We calculated the densities of states near the Fermi level of 9 crystals of space group Pm-3m. The method was LDA, and the program was GPAW. The results fill the table below. The crystal structures were relaxed beforehand with a different method, PBE. No calculation went into the mean atomic mass. The formula determines it.

<table>
<tr><th>crystal</th><th>mean atomic mass (u)</th><th>DOS within 0.2 eV of the Fermi level (states/eV per atom)</th></tr>
<tr><td>Co4N</td><td>49.95</td><td>1.421</td></tr>
<tr><td>Fe3RhN</td><td>56.89</td><td>1.154</td></tr>
<tr><td>Co3SnC</td><td>61.50</td><td>0.957</td></tr>
<tr><td>Mn3GaN</td><td>49.71</td><td>0.718</td></tr>
<tr><td>Sn</td><td>118.71</td><td>0.605</td></tr>
<tr><td>Bi</td><td>208.98</td><td>0.562</td></tr>
<tr><td>Lu3PbS4</td><td>107.54</td><td>0.450</td></tr>
<tr><td>Si</td><td>28.09</td><td>0.433</td></tr>
<tr><td>Lu3InS4</td><td>96.00</td><td>0.334</td></tr>
</table>

At the top for density of states near the Fermi level stands Co4N, with 1.421 states/eV per atom. At the bottom stands Lu3InS4, with 0.334 states/eV per atom. Knowing the mean atomic mass of a crystal in this table tells you little about its density of states near the Fermi level. Compare Co4N and Mn3GaN. Their mean atomic mass barely differs: 49.95 u against 49.71 u. Their density of states near the Fermi level does: 1.421 states/eV per atom against 0.718 states/eV per atom. Group the crystals by whether they contain nitrogen. The 3 that do have a mean density of states near the Fermi level of 1.098 states/eV per atom. The others have 0.557 states/eV per atom.